## Computed density of states near the Fermi level and Fermi velocity of crystals that contain antimony

The density of states near the Fermi level and Fermi velocity shown here for 7 crystals that contain antimony were obtained by calculation, with RPBE as the method and PySCF as the program. For the structures themselves we relied on a previous relaxation with PBEsol. Unlike the other columns, the mean atomic mass needs no calculation beyond the chemical formula.

```
crystal     structure  mean atomic mass (u)  DOS within 0.2 eV of the Fermi level (states/eV per atom)  mean Fermi velocity (×10⁵ m/s)
AlGaSbN          Pmm2                 58.12                                                       0.30                           7.696
BiSb        NiAs type                165.37                                                       0.41                           7.593
GaBSbAs          P3m1                 69.30                                                       0.41                           8.415
CrSb        NiAs type                 86.88                                                       0.50                           4.982
BiSb      zinc blende                165.37                                                       0.50                           5.843
DyNiSb   half-Heusler                114.32                                                       4.56                           0.279
InAuSb2          P3m1                138.83                                                       0.52                           6.533
```

On the whole, crystals with a higher Fermi velocity have a lower density of states near the Fermi level, though there are exceptions. InAuSb2 does not fit this tendency: its Fermi velocity is higher than that of CrSb (6.533 ×10⁵ m/s against 4.982 ×10⁵ m/s), yet its density of states near the Fermi level is higher (0.52 states/eV per atom against 0.50 states/eV per atom). The density of states near the Fermi level spans from 0.30 states/eV per atom for AlGaSbN up to 4.56 states/eV per atom for DyNiSb.